## Calculated outward shift of the neighbours, maximum shift of a host atom, density of states near the Fermi level and defect formation energy of point defects in crystals that contain copper

We collect here the outward shift of the neighbours, maximum shift of a host atom, density of states near the Fermi level and defect formation energy of 7 point defects in crystals that contain copper. PBEsol calculations in the unnamed plane-wave code provide every value.

| crystal | crystal structure | defect | mean outward shift of neighbours (Å) | max. shift of a host atom (Å) | DOS within 0.4 eV of the Fermi level (states/eV per atom) | defect formation energy (eV) |
|---|---|---|---|---|---|---|
| FeCu2Se2S | P3m1 | Se vacancy (site 2 of 4), cell of 35 atoms | −0.671 | 1.04 | 0.6 | 1.153 |
| CuBiTeO | P4/nmm | Te vacancy, cell of 31 atoms | −0.320 | 0.32 | 0.1 | 2.269 |
| CuAuSb | Pmm2 | Sb vacancy (next to 6 Au and 3 Cu), cell of 23 atoms | −0.145 | 0.65 | 0.3 | 0.989 |
| Cu3Sn | P6_3/mmc | Cu-on-Sn antisite, cell of 24 atoms | −0.119 | 0.19 | 0.3 | 0.410 |
| Cu5AgSn2 | Pmm2 | Sn vacancy (site 1 of 2), cell of 31 atoms | −0.111 | 0.27 | 0.3 | 1.780 |
| Al4Co2CuRu | I4/mmm | Ru vacancy, cell of 31 atoms | −0.001 | 0.03 | 0.4 | 1.410 |
| Cr2CuS4 | spinel | Cu-on-Cr antisite, cell of 28 atoms | 0.039 | 0.06 | 0.5 | 2.021 |

- Crystals with a larger outward shift of the neighbours tend to have a smaller maximum shift of a host atom.
- The Sb vacancy in CuAuSb and the Te vacancy in CuBiTeO run against this trend: the Sb vacancy in CuAuSb has the larger outward shift of the neighbours (−0.145 Å against −0.320 Å), yet its maximum shift of a host atom is larger, 0.65 Å against 0.32 Å.
- The Ru vacancy in Al4Co2CuRu has the smallest maximum shift of a host atom of the set and the Se vacancy in FeCu2Se2S the largest, with 0.03 Å and 1.04 Å.

These energies describe neutral defects, for atoms exchanged with the pure elements.